The band gaps of crystals that contain silicon

For 13 crystals that contain silicon we list here the band gaps, which were obtained from calculations with RPBE, carried out in GPAW. All structures had first been relaxed with PBEsol, and the present calculations were carried out on these relaxed structures. The mean atomic mass in the table is not a result of the calculations but follows directly from the chemical formula. Measured band gaps are usually larger than those calculated with RPBE. These results do not establish that each crystal can be made, since calculations of this kind cannot show that. Some of the crystals exist only on paper.

<table>
<tr><th>crystal</th><th>structure</th><th>mean atomic mass (u)</th><th>band gap (eV)</th></tr>
<tr><td>Pd3Ir3Si2Ge</td><td>P-6</td><td>113.9</td><td>0.0</td></tr>
<tr><td>CoPdSiGe</td><td>Pm</td><td>66.5</td><td>0.0</td></tr>
<tr><td>ZrNb3Si4</td><td>Pmm2</td><td>60.3</td><td>0.0</td></tr>
<tr><td>CoSi</td><td>P2_13</td><td>43.5</td><td>0.0</td></tr>
<tr><td>ZrTiSi4</td><td>F222</td><td>41.9</td><td>0.0</td></tr>
<tr><td>ZnSiP2</td><td>I-42d</td><td>38.9</td><td>1.4</td></tr>
<tr><td>ScInSiSnO7</td><td>P1</td><td>38.1</td><td>3.1</td></tr>
<tr><td>Zr3Si3N8</td><td>P-6</td><td>33.6</td><td>2.2</td></tr>
<tr><td>Si4GeC5</td><td>P3m1</td><td>24.5</td><td>1.4</td></tr>
<tr><td>Si3GeO8</td><td>P321</td><td>23.7</td><td>4.0</td></tr>
<tr><td>TiSiO4</td><td>Cmmm</td><td>23.3</td><td>1.2</td></tr>
<tr><td>SiO2</td><td>P4_12_12</td><td>20.0</td><td>5.8</td></tr>
<tr><td>SiO2</td><td>Ima2</td><td>20.0</td><td>5.7</td></tr>
</table>

The band gap and the mean atomic mass tend to run in opposite directions: where the band gap is larger, the mean atomic mass is mostly lower. A departure from this tendency is seen for ScInSiSnO7 and TiSiO4. Of the two, ScInSiSnO7 has the larger band gap, 3.1 eV compared with 1.2 eV, whereas its mean atomic mass, 38.1 u, is higher than the 23.3 u of TiSiO4.